### Calculated mean nearest-neighbour distance, formation energy and density of crystals that contain vanadium

Given: the mean nearest-neighbour distance, formation energy and density of 11 crystals that contain vanadium, as calculated with PBE in VASP 6.6.1. Only the mean atomic mass is taken from the formula. The calculations do not supply it.

| crystal | structure | mean nearest-neighbour distance (Å) | mean atomic mass (u) | formation energy (eV/atom) | density (g/cm³) |
|---|---|---|---|---|---|
| Cs2TaVS6 | Fm-3m | 2.612 | 69.0 | −0.7936 | 4.99 |
| TaV4CrO12 | Cmmm | 1.918 | 34.9 | −2.4046 | 5.60 |
| HfV2O6 | C222 | 1.800 | 41.8 | −2.6494 | 3.35 |
| VNi2Sb | Heusler | 2.627 | 72.5 | −0.0547 | 8.63 |
| LiV2O4 | P2/m | 1.995 | 24.7 | −2.2847 | 3.97 |
| VS | NiAs type | 2.387 | 41.5 | −0.8866 | 5.17 |
| LiV2O4 | spinel | 1.951 | 24.7 | −2.3453 | 4.06 |
| Ta2V2CN3 | P-6m2 | 2.132 | 64.7 | −0.8281 | 10.67 |
| TaV2N3 | P-6m2 | 2.114 | 54.1 | −1.1183 | 9.48 |
| Li2VSbO6 | P4/m | 1.982 | 28.3 | −1.8165 | 4.42 |
| V4MoN5 | R-3m | 2.061 | 37.0 | −0.8155 | 6.79 |

As a tendency, the formation energy is higher where the mean nearest-neighbour distance is larger. An exception: VS has a larger mean nearest-neighbour distance than V4MoN5 (2.387 Å against 2.061 Å), and still its formation energy of −0.8866 eV/atom is lower than that of V4MoN5, −0.8155 eV/atom. The largest mean nearest-neighbour distance belongs to VNi2Sb, at 2.627 Å, and the smallest mean nearest-neighbour distance to HfV2O6, at 1.800 Å.